Calculated density, formation energy and band gap of crystals that contain sulfur

For this report, the density, formation energy and band gap of 9 crystals that contain sulfur were calculated with r2SCAN+rVV10+SOC using the unnamed plane-wave code, and the results are collected in the following table.

\begin{tabular}{lrrrr}
\hline
crystal & structure & density (g/cm³) & formation energy (eV/atom) & band gap (eV) \\
\hline
ReTeS & R3m & 9.1 & -0.050 & 0.0 \\
InGe2BiS5 & P3m1 & 5.2 & -0.415 & 0.0 \\
ZnPbS2 & P-6m2 & 5.1 & -0.556 & 0.8 \\
Ga3InS4 & P3m1 & 4.1 & -0.787 & 1.7 \\
MoS2 & P6\_3/mmc & 4.9 & -1.068 & 1.0 \\
Mg2GaAuS4 & I-42m & 4.3 & -1.093 & 1.8 \\
Mg2GaAgS4 & I-42m & 3.4 & -1.190 & 2.6 \\
KMg2GaS4 & I-42m & 2.6 & -1.422 & 3.3 \\
LiMg2GaS4 & I-42m & 2.5 & -1.467 & 3.8 \\
\hline
\end{tabular}

Crystals with a larger band gap tend to have a lower density, although this is a general tendency and not a strict rule. Mg2GaAuS4 does not follow this trend, however: its band gap is larger than that of Ga3InS4 (1.8 eV against 1.7 eV), yet its density, 4.3 g/cm³, is higher than the 4.1 g/cm³ of Ga3InS4. The 5 crystals that contain gallium have a mean band gap of 2.6 eV, compared with 0.5 eV for the rest.